# Table of maximum shift of a host atom, outward shift of the neighbours and defect formation energy for palladium vacancies

Listed here are 14 palladium vacancies with their maximum shift of a host atom, outward shift of the neighbours and defect formation energy. I obtained every value from PET-OMAD-S calculations run in UPET 0.3.1.

```
crystal    crystal structure                                                                 defect  max. shift of a host atom (Å)  mean outward shift of neighbours (Å)  defect formation energy (eV)
InPd                  P4/mmm    Pd vacancy, +1% biaxial strain in the (001) plane, cell of 31 atoms                          0.040                                 -0.04                          -0.1
Pd3Sn             Cu3Au type                                           Pd vacancy, cell of 31 atoms                          0.046                                 -0.03                           1.4
NbPd3                 I4/mmm                             Pd vacancy (site 1 of 2), cell of 35 atoms                          0.051                                 -0.04                           1.5
CuPd3                 I4/mmm                             Pd vacancy (site 2 of 2), cell of 31 atoms                          0.061                                 -0.04                           1.3
PdBi               NiAs type                                           Pd vacancy, cell of 31 atoms                          0.065                                 -0.05                           0.8
PdPtW                   Imm2  Pd vacancy, −1.2% biaxial strain in the (001) plane, cell of 26 atoms                          0.090                                 -0.03                           2.3
ZnPd6Pb               P4/mmm                             Pd vacancy (site 2 of 2), cell of 31 atoms                          0.101                                 -0.03                           1.0
PdPtGe                 P-62m                                           Pd vacancy, cell of 26 atoms                          0.137                                  0.00                           0.9
SrPd2Ge2              I4/mmm                                           Pd vacancy, cell of 24 atoms                          0.141                                 -0.11                           1.5
PdF3                    R-3c                                           Pd vacancy, cell of 31 atoms                          0.174                                  0.17                           3.3
LaYZn5Pd5               P3m1                   Pd vacancy (next to 6 Pd and 2 Zn), cell of 35 atoms                          0.203                                 -0.12                           1.6
LuInPd                 P-62m                   Pd vacancy (next to 6 In and 3 Lu), cell of 26 atoms                          0.301                                 -0.09                           1.3
Ag2PdO2                 Immm                                           Pd vacancy, cell of 34 atoms                          0.301                                  0.28                           0.9
PdPtS4                     –                                    Pd vacancy, sheet, cell of 35 atoms                          0.589                                 -0.20                           2.9
```

Sorting by defect formation energy does not bring the outward shift of the neighbours into any clear order. The Pd vacancy in Ag2PdO2 has the largest outward shift of the neighbours in the table, at 0.28 Å, and the Pd vacancy in PdPtS4 the smallest, at -0.20 Å. The defects are neutral, and their energies are for atoms exchanged with the pure elements.